Outward shift of the neighbours, maximum shift of a host atom and defect formation energy for a set of point defects in crystals that contain carbon

Here we list outward shift of the neighbours, maximum shift of a host atom and defect formation energy for 14 point defects in crystals that contain carbon. The calculations used PET-OMAD-S and were run in UPET 0.3.1.

```
crystal      crystal structure                                                     defect  mean outward shift of neighbours (Å)  max. shift of a host atom (Å)  defect formation energy (eV)
SiC                        R3m                 Si vacancy (site 1 of 5), cell of 39 atoms                                 0.203                          0.255                         6.968
TaC                     P6_3mc                 Ta vacancy (site 2 of 2), cell of 31 atoms                                 0.180                          0.481                         4.164
Hf6C5                     C2/m                 Hf vacancy (site 1 of 2), cell of 32 atoms                                 0.102                          0.119                         5.167
Hf4CN3                    R-3m         Hf vacancy (next to 3 C and 3 N), cell of 31 atoms                                 0.074                          0.096                         5.069
TiTaNbC3                  Imm2                        Nb-on-Ti antisite, cell of 30 atoms                                 0.031                          0.035                         0.880
Ti2Ta2NbC5                  Cm          Nb-on-Ti antisite (site 1 of 2), cell of 30 atoms                                 0.029                          0.036                         0.850
Hf3CN2                    C2/m                          N-on-C antisite, cell of 24 atoms                                 0.017                          0.020                        -1.562
Zr3CN2                  I4/mmm                          N-on-C antisite, cell of 30 atoms                                 0.010                          0.016                        -1.910
Zr2Hf2CN3                P-6m2                          N-on-C antisite, cell of 32 atoms                                 0.002                          0.028                        -2.400
Hf3TiC2N2                 P4mm  C-on-N antisite (next to 5 Hf and 1 Ti), cell of 32 atoms                                -0.017                          0.041                         1.867
Si3Ge2SnC2                P3m1          Si-on-Ge antisite (3-fold site), cell of 32 atoms                                -0.025                          0.027                        -0.101
Si4Ge2SnC3                P3m1          Si-on-Ge antisite (3-fold site), cell of 30 atoms                                -0.031                          0.040                        -0.202
HfTa2C3                 I4/mmm                        Ta-on-Hf antisite, cell of 30 atoms                                -0.031                          0.033                         0.699
Si3Ge3Sn2C2                R3m          Ge-on-Sn antisite (4-fold site), cell of 30 atoms                                -0.175                          0.197                        -0.564
```

Sorting by outward shift of the neighbours roughly sorts by defect formation energy too. Crystals with a larger outward shift of the neighbours mostly have a higher defect formation energy. One exception is the N-on-C antisite in Zr3CN2. It has a larger outward shift of the neighbours than the Ta-on-Hf antisite in HfTa2C3 (0.010 Å against -0.031 Å), but its defect formation energy is lower (-1.910 eV against 0.699 eV). For the 3 crystals that contain germanium, the outward shift of the neighbours averages -0.077 Å. For the remaining crystals it averages 0.055 Å. The Si vacancy in SiC has the largest outward shift of the neighbours in the table, 0.203 Å. The Ge-on-Sn antisite in Si3Ge3Sn2C2 has the smallest outward shift of the neighbours, -0.175 Å.

The defects are neutral. Their energies are for atoms exchanged with the pure elements.